## Results for crystals of two elements: Fermi velocity and density of states near the Fermi level

Runs with RPBE in GPAW give the Fermi velocity and density of states near the Fermi level of 15 crystals of two elements shown below. Structure relaxation precedes these calculations and uses PBE. The formula alone fixes the mean atomic mass, so no calculation enters that column.

```
crystal,structure,mean Fermi velocity (×10⁵ m/s),mean atomic mass (u),DOS within 0.2 eV of the Fermi level (states/eV per atom)
Si3C,R3m,6.416,24,0.183
Li3In,Fm-3m,8.508,34,0.399
BeTe,rock salt,6.920,68,0.309
Co3Pd,P-6m2,2.910,71,1.009
CuRh,CsCl type,3.226,83,1.265
CoRu2,CdI2 type,3.740,87,1.474
MnSb,NiAs type,4.379,88,0.581
HfAl,WC type,3.661,103,1.117
HfGa,WC type,3.957,124,1.043
IrRu2,CdI2 type,5.809,131,0.973
PtRu2,CdI2 type,5.092,132,1.065
W3Mo,P2/m,7.202,162,0.494
PdIr2,I4/mmm,3.843,164,1.329
AgW3,P2/m,3.678,165,0.665
TaW3,P2/m,7.442,183,0.351
```

Crystals with a higher density of states near the Fermi level tend to have a lower Fermi velocity. Not every pair follows the rule. The density of states near the Fermi level of PdIr2 is higher than that of Co3Pd, 1.329 states/eV per atom against 1.009 states/eV per atom, yet its Fermi velocity, 3.843 ×10⁵ m/s, is higher than that of Co3Pd, 2.910 ×10⁵ m/s. The highest Fermi velocity belongs to Li3In (8.508 ×10⁵ m/s), the lowest to Co3Pd (2.910 ×10⁵ m/s).